The table lists the density and Fermi velocity of 7 crystals that contain ruthenium, calculated with r2SCAN-L in VASP 6.6.1.

\begin{tabular}{lrrr}
\hline
crystal & structure & density (g/cm³) & mean Fermi velocity (×10⁵ m/s) \\
\hline
AlRu & CsCl type & 7.9 & 5.5 \\
RuW & Cmmm & 15.7 & 4.6 \\
PtRu & P4/mmm & 16.8 & 4.5 \\
TaRu & Cmmm & 14.7 & 4.3 \\
NbRu & Cmmm & 10.1 & 4.0 \\
PtRu & CsCl type & 16.3 & 3.9 \\
AgRu & CsCl type & 11.1 & 3.3 \\
\hline
\end{tabular}

There is no clear relation between the density and the Fermi velocity of these crystals. PtRu (P4/mmm) has the highest density in the table, 16.8 g/cm³, and AlRu the lowest, 7.9 g/cm³.